For this report, 9 crystals that contain zinc were studied. Their maximum atomic spin moments, as calculated with revPBE in FLEUR MaX-R8.1, are shown in the table. The crystal structures used here had been relaxed beforehand with a different method, PBE. The column with the mean atomic mass follows from the formula alone and is not a calculated result.

```
crystal            mean atomic mass (u)  max. spin moment of an atom (μB)
Mn2ZnTe4 (spinel)                    98                              3.83
Mn3Zn2Tl (P4/mmm)                    83                              3.52
Mn2ZnSe4 (spinel)                    70                              3.82
Mn3Zn2In (P4/mmm)                    68                              3.11
Mn3Zn4Cu (Im-3m)                     61                              3.30
Mn3Zn2Ga (P4/mmm)                    61                              3.06
TiZn2 (P6_3/mmc)                     60                              1.01
Mn3Zn2Al (P4/mmm)                    54                              3.06
ZnCr2O4 (spinel)                     33                              2.67
```

The maximum atomic spin moment ranges from 1.01 μB for TiZn2 up to 3.83 μB for Mn2ZnTe4. The maximum atomic spin moment and the mean atomic mass seem to follow each other: in most cases, a crystal with a larger maximum atomic spin moment also has a higher mean atomic mass. Mn2ZnSe4 departs from this tendency: its maximum atomic spin moment is larger than that of Mn3Zn2Tl (3.82 μB against 3.52 μB), yet its mean atomic mass is lower (70 u against 83 u). Mn2ZnTe4 and Mn2ZnSe4 have nearly the same maximum atomic spin moment (3.83 μB and 3.82 μB), but their mean atomic mass is clearly different, 98 u for Mn2ZnTe4 and 70 u for Mn2ZnSe4.